Minimum optical phonon frequency, band gap, bulk modulus and maximum zone-centre phonon frequency without LO shift of crystals that contain sulfur from calculation

The table below lists the minimum optical phonon frequency, band gap, bulk modulus and maximum zone-centre phonon frequency without LO shift of 8 crystals that contain sulfur, all of which were calculated with PBEsol in VASP.

| crystal | min. optical phonon at Γ (cm⁻¹) | band gap (eV) | bulk modulus (GPa) | max. phonon at Γ, no LO shift (cm⁻¹) |
|---|---|---|---|---|
| MoTeS (F-43m) | 84.6 | 0.0 | 62 | 428.53 |
| Sc2Ni3S2 (R-3m) | -40.8 | 0.0 | 108 | 404.51 |
| HfCu2HgS4 (I-42m) | 39.7 | 0.6 | 79 | 370.94 |
| MgCd2Te2S (I-4m2) | 37.8 | 1.1 | 45 | 285.18 |
| NaCuS (P4/nmm) | 89.3 | 0.4 | 55 | 268.59 |
| CaAg2S2 (P-3m1) | 78.6 | 0.8 | 71 | 259.42 |
| Pb3Se2S (P-3m1) | 46.4 | 0.2 | 56 | 200.52 |
| Pb4TeSe2S (P4/mmm) | -47.0 | 0.0 | 52 | 183.13 |

Across this table, the bulk modulus and the band gap show no clear relation to each other.

Negative numbers in the following table of phonon frequencies represent imaginary frequencies. Their presence means that the structure is not stable in the form considered here.